## Table of Poisson's ratio, bulk modulus, Young's modulus and formation energy, crystals of space group P-43m

Below are the Poisson's ratio, bulk modulus, Young's modulus and formation energy of 15 crystals of space group P-43m, each obtained from a MACE-MPA-0 calculation in MACE.

```
crystal,Poisson's ratio,bulk modulus (GPa),Young's modulus (GPa),formation energy (eV/atom)
Y2Mg3Sb4,0.441,43,15,-0.4472
Ga3InSb4,0.290,47,59,-0.1431
Mg3Sb2P4,0.371,48,38,-0.1509
Cu3AsSe4,0.390,53,35,-0.1454
Cu3Sb2P4,0.383,64,45,0.2925
Si3P4,0.284,73,95,-0.1191
Ca3ZnO4,0.358,74,63,-2.5461
Si3Ge5,0.261,76,109,0.0168
Ga3In5Ni4,0.335,77,76,-0.1641
Mg3Pd3P4,0.375,87,65,-0.3949
Al4AsP3,0.302,95,112,-0.5936
Sc4PdPt3Sb4,0.312,109,122,-1.1401
AlIn3N4,0.309,133,153,-0.2986
Hf4CoIr3Sb4,0.311,162,184,-0.8289
Ta4Fe4Bi3Sb,0.383,190,133,0.1641
```

In most cases, the Young's modulus is higher where the bulk modulus is higher. Cu3AsSe4 runs against this: its bulk modulus is higher than that of Ga3InSb4 (53 GPa against 47 GPa), yet its Young's modulus is lower (35 GPa against 59 GPa).

Likewise, Mg3Pd3P4 has a higher bulk modulus than Si3P4 (87 GPa, 73 GPa), and still its Young's modulus of 65 GPa is lower than the 95 GPa found for Si3P4. Y2Mg3Sb4 sits at the bottom in bulk modulus with 43 GPa. Ta4Fe4Bi3Sb sits at the top with 190 GPa.